# Crystals that contain selenium: density and volume per atom

Calculated values of density and volume per atom for 10 crystals that contain selenium follow. All runs used PBEsol in VASP.

\begin{tabular}{lrr}
\hline
crystal & density (g/cm³) & volume per atom (Å³) \\
\hline
Cd4Te3Se (Amm2) & 5.790 & 32.67 \\
ZnPb4Se5 (I4/mmm) & 7.965 & 26.87 \\
Pb2SeS (Pmm2) & 8.050 & 27.10 \\
MgZn4Te2Se3 (R3m) & 5.076 & 25.45 \\
Mg5Zn3Se7S (R3m) & 3.867 & 24.22 \\
ZnPb3Se4 (R-3m) & 8.114 & 25.65 \\
NaPTeSe (R3m) & 4.571 & 23.66 \\
Mg2Cd2SeS3 (Amm2) & 3.808 & 24.45 \\
Sr2MgWSe6 (I4/m) & 5.795 & 24.56 \\
HfSn3Se8 (R-3m) & 6.189 & 26.08 \\
\hline
\end{tabular}

The highest density belongs to ZnPb3Se4, the lowest to Mg2Cd2SeS3. Where the density is higher, the volume per atom is mostly larger as well. ZnPb3Se4 runs against this: its density is higher than that of Cd4Te3Se (8.114 g/cm³ against 5.790 g/cm³), but its volume per atom is smaller (25.65 Å³ against 32.67 Å³). Density equals mean atomic mass over volume per atom. The factor 1.6605 converts the quotient from u/Å³ to g/cm³. Averaged over the 3 crystals that contain lead, the density is 8.043 g/cm³. The remaining crystals average 5.014 g/cm³. The volume per atom of Cd4Te3Se is 32.67 Å³, that of Sr2MgWSe6 24.56 Å³, although their density is nearly the same (5.790 g/cm³ against 5.795 g/cm³).